This table collects calculated values of maximum zone-centre phonon frequency without LO shift, mean nearest-neighbour distance, bulk modulus and Young's modulus for 14 crystals that contain selenium. The calculations used PET-OMAD-S as implemented in UPET 0.3.1.

```
crystal            max. phonon at Γ, no LO shift (cm⁻¹)  mean nearest-neighbour distance (Å)  bulk modulus (GPa)  Young's modulus (GPa)
BeCd2HgSe4 (Pm)                                   471.5                               2.4327                  55                     51
CaY2Se4 (spinel)                                  229.7                               2.7993                  49                     34
Mg3Hg4Se5S2 (R3m)                                 345.8                               2.5628                  50                     36
Zn6TeSe5 (R3)                                     221.8                               2.4555                  59                     69
SbSe3 (P4/mmm)                                    112.4                               2.7657                  75                     63
BPSe4 (I-4)                                       604.2                               2.0846                  28                     43
Mg5ZnSeS5 (P2)                                    372.3                               2.4112                  56                     49
Zn3Cd2SeS4 (R3m)                                  338.5                               2.3673                  65                     65
CdPtTeSe (P4/mmm)                                 185.6                               2.7798                  97                     77
Bi2SeO2 (I4/mmm)                                  409.6                               2.5032                  84                     82
WSe3 (P2_1/c)                                     285.4                               2.4500                  57                     66
MgPb3Se2S2 (Cm)                                   212.5                               2.7886                  52                     67
Al2CdSe4 (I-4)                                    367.4                               2.4388                  36                     50
RbIn3Se2 (P6/mmm)                                 136.9                               3.1319                  29                     14
```

At 82 GPa, the Young's modulus of Bi2SeO2 is the highest in the table. At the other end stands RbIn3Se2, with 14 GPa. The bulk modulus broadly follows the Young's modulus. One exception is MgPb3Se2S2. Its Young's modulus of 67 GPa exceeds the 63 GPa of SbSe3, but its bulk modulus (52 GPa) is lower than that of SbSe3 (75 GPa). Calculations of this kind do not show whether all of these crystals can be made. Some of them exist only on paper.